Calculated values of the Young's modulus and density follow for 9 crystals that contain niobium. The method is LDA, and the program is SIESTA. The mean atomic mass requires no calculation beyond the formula.

```
crystal           Young's modulus (GPa)  mean atomic mass (u)  density (g/cm³)
Nb3RuO8 (Immm)                      253                    42              6.3
NbVN2 (P-3m1)                       541                    43              7.6
NbS (NiAs type)                     288                    62              6.9
NbS (I4_1md)                        276                    62              6.9
NbAs (I4_1md)                       231                    84              8.2
NbW3C4 (Pm-3m)                      498                    87             14.0
Nb3Ag (Fm-3m)                       111                    97              9.4
TaNbTe8 (P422)                       53                   129              7.6
TaNb (CsCl type)                    139                   137             13.2
```

In the table, NbVN2 has the highest Young's modulus, at 541 GPa, and TaNbTe8 has the lowest Young's modulus, at 53 GPa. Crystals with a higher mean atomic mass mostly have a lower Young's modulus. Compare NbW3C4 with Nb3RuO8: the mean atomic mass is 87 u and 42 u, so NbW3C4 has the higher mean atomic mass. The Young's modulus of NbW3C4 (498 GPa) is nevertheless higher than that of Nb3RuO8 (253 GPa).